### Overview of mean nearest-neighbour distance, density, formation energy and band gap in crystals of space group P4mm that contain oxygen

For this table we calculated the mean nearest-neighbour distance, density, formation energy and band gap of 10 crystals of space group P4mm that contain oxygen, using r2SCAN+rVV10 as implemented in VASP 6.6.1. Calculations of this kind do not show whether all of these crystals can actually be made, and some of them exist only on paper.

```json
[
  {"crystal": "MgTiO3", "mean nearest-neighbour distance (Å)": 1.88, "density (g/cm³)": 3.3, "formation energy (eV/atom)": -3.045, "band gap (eV)": 3.34},
  {"crystal": "Cd2CuSn3O6", "mean nearest-neighbour distance (Å)": 2.14, "density (g/cm³)": 6.4, "formation energy (eV/atom)": -1.059, "band gap (eV)": 0.00},
  {"crystal": "LiTiO3", "mean nearest-neighbour distance (Å)": 1.92, "density (g/cm³)": 3.0, "formation energy (eV/atom)": -2.473, "band gap (eV)": 0.00},
  {"crystal": "ZnCdCuO3", "mean nearest-neighbour distance (Å)": 2.03, "density (g/cm³)": 6.4, "formation energy (eV/atom)": -0.873, "band gap (eV)": 0.00},
  {"crystal": "ZnCuO2", "mean nearest-neighbour distance (Å)": 1.95, "density (g/cm³)": 5.9, "formation energy (eV/atom)": -0.928, "band gap (eV)": 0.00},
  {"crystal": "NaTiO3", "mean nearest-neighbour distance (Å)": 1.95, "density (g/cm³)": 3.1, "formation energy (eV/atom)": -2.420, "band gap (eV)": 0.00},
  {"crystal": "Zn2GeSn3O6", "mean nearest-neighbour distance (Å)": 2.09, "density (g/cm³)": 5.5, "formation energy (eV/atom)": -1.289, "band gap (eV)": 1.39},
  {"crystal": "KTiO3", "mean nearest-neighbour distance (Å)": 2.01, "density (g/cm³)": 3.1, "formation energy (eV/atom)": -2.486, "band gap (eV)": 0.00},
  {"crystal": "GaInO2", "mean nearest-neighbour distance (Å)": 2.02, "density (g/cm³)": 5.8, "formation energy (eV/atom)": -1.224, "band gap (eV)": 0.00},
  {"crystal": "BaSrTi2O6", "mean nearest-neighbour distance (Å)": 2.10, "density (g/cm³)": 5.6, "formation energy (eV/atom)": -3.551, "band gap (eV)": 2.25}
]
```

- If you split the table, the 5 crystals that contain titanium come to a mean density of 3.6 g/cm³, compared with 6.0 g/cm³ for the rest.
- As a rule of thumb for this set, the higher the formation energy, the higher the density, with some exceptions.
- An example that goes the other way: the formation energy of NaTiO3 (-2.420 eV/atom) is higher than that of BaSrTi2O6 (-3.551 eV/atom), and still NaTiO3 has a lower density, 3.1 g/cm³ compared with 5.6 g/cm³.